For 8 crystals that contain sulfur, the effective electron mass and band gap were calculated with GFN1-xTB using tblite, and the results are collected in the table below. Structural relaxation was carried out separately, with PBE+D3(BJ), before the present calculations were run. The column for mean atomic mass follows from each formula alone and is independent of the calculations.

```
crystal           electron mass (mₑ)  mean atomic mass (u)  band gap (eV)
Mo2SeS3 (C2/m)                   1.1                 61.18          1.522
WMo3S8 (P-6m2)                   0.9                 60.68          1.022
WMo3S8 (Imm2)                    0.8                 60.68          1.514
Mo4Se3S5 (Pm)                    0.9                 65.08          1.424
WMoSeS3 (Cm)                     0.8                 75.82          1.561
W3MoSe4S4 (P3m1)                 1.0                 90.97          1.335
MoSeS (Cm)                       0.8                 68.99          1.256
WMoSe3S (Pmn2_1)                 0.8                 91.46          0.908
```

Of the crystals listed, WMoSeS3 has the largest band gap, at 1.561 eV, and WMoSe3S the smallest band gap, at 0.908 eV. There is no evident trend linking the mean atomic mass to the band gap across these entries.